## Crystals that contain gallium and their formation energy, mean nearest-neighbour distance, density of states near the Fermi level and band gap

Calculations with VASP 6.6.1 at the SOGGA level have now been completed for 7 crystals that contain gallium, and the table gives their formation energy, mean nearest-neighbour distance, density of states near the Fermi level and band gap.

```
crystal            formation energy (eV/atom)  mean nearest-neighbour distance (Å)  DOS within 0.2 eV of the Fermi level (states/eV per atom)  band gap (eV)
ZrGa2 (Cmcm)                            -0.53                                2.728                                                        0.6            0.0
Al4GaIr5 (P4/mmm)                       -0.82                                2.587                                                        0.3            0.0
Ga2InAsN2 (P3m1)                        -0.07                                2.089                                                        0.1            0.0
Hf3GaN2 (Immm)                          -1.16                                2.242                                                        0.3            0.0
AlGa2AsN2 (P3m1)                        -0.43                                2.008                                                        0.2            0.0
Al4GaCo5 (P4/mmm)                       -0.57                                2.442                                                        0.5            0.0
Ga2SbAsN2 (P3m1)                         0.18                                2.133                                                        0.2            0.0
```

The largest mean nearest-neighbour distance in the table belongs to ZrGa2, at 2.728 Å, and the smallest to AlGa2AsN2, at 2.008 Å. Where the density of states near the Fermi level is higher, the mean nearest-neighbour distance is usually larger too. Against this trend, AlGa2AsN2 has a higher density of states near the Fermi level than Ga2InAsN2 (0.2 states/eV per atom and 0.1 states/eV per atom), but its mean nearest-neighbour distance of 2.008 Å is smaller than the 2.089 Å of Ga2InAsN2.